Listed here are 8 crystals of two elements with their volume per atom and density, calculated with AM05 in VASP 6.6.1. The column for mean atomic mass is derived from the formula alone.

| crystal | structure | volume per atom (Å³) | mean atomic mass (u) | density (g/cm³) |
|---|---|---|---|---|
| CdSe | wurtzite | 28.6 | 95.7 | 5.554 |
| CdSe | zinc blende | 28.6 | 95.7 | 5.560 |
| BaS | rock salt | 32.7 | 84.7 | 4.298 |
| KI | rock salt | 45.8 | 83.0 | 3.008 |
| PbF2 | fluorite | 17.4 | 81.7 | 7.809 |
| ScGe | Cmcm | 18.6 | 58.8 | 5.252 |
| BaO2 | I4/mmm | 16.7 | 56.4 | 5.616 |
| BAs | CsCl type | 12.0 | 42.9 | 5.917 |

Of all entries, PbF2 has the highest density (7.809 g/cm³). KI has the lowest (3.008 g/cm³). In general, a larger volume per atom goes with a lower density, with some exceptions. Compare CdSe (zinc blende) and ScGe. The volume per atom is 28.6 Å³ for CdSe (zinc blende) and 18.6 Å³ for ScGe. The density of CdSe (zinc blende), 5.560 g/cm³, is nevertheless higher than that of ScGe, 5.252 g/cm³. Although the volume per atom of CdSe (zinc blende) is larger, its density exceeds that of ScGe. This follows from the heavier atoms of CdSe (zinc blende), with a mean atomic mass of 95.7 u against 58.8 u.